## Computed gap between filled and empty levels and substitution energy for point defects in crystals that contain silicon

Below are 6 point defects in crystals that contain silicon with their gap between filled and empty levels and substitution energy, each calculated with r2SCAN using the unnamed plane-wave code.

| crystal | crystal structure | defect | gap between filled and empty levels (eV) | substitution energy (eV) |
|---|---|---|---|---|
| ZnCdSi2As4 | I-4 | Ag-doped, cell of 40 atoms | 0.00 | 1.3 |
| SiO2 | C2/c | Bi-doped, cell of 24 atoms | 0.68 | 7.8 |
| Mg2SiO4 | P-3m1 | Bi-doped, cell of 42 atoms | 0.76 | 8.2 |
| Ni2SiO4 | spinel | Cu-doped, cell of 28 atoms | 0.29 | 1.4 |
| ZrSiO4 | I4_1/a | In-doped, cell of 60 atoms | 0.00 | 6.6 |
| SiGe4 | I-4m2 | P-doped, cell of 30 atoms | 0.00 | 0.7 |

The gap between filled and empty levels and the substitution energy tend to move in the same direction here, so crystals with a larger gap between filled and empty levels generally have a higher substitution energy. The trend does not hold for Cu-doped Ni2SiO4 and In-doped ZrSiO4. With 0.29 eV against 0.00 eV, Cu-doped Ni2SiO4 has the larger gap between filled and empty levels, and still its substitution energy, at 1.4 eV, is lower than that of In-doped ZrSiO4, at 6.6 eV. Defects are taken as neutral, and atoms removed or added are exchanged with the pure elements.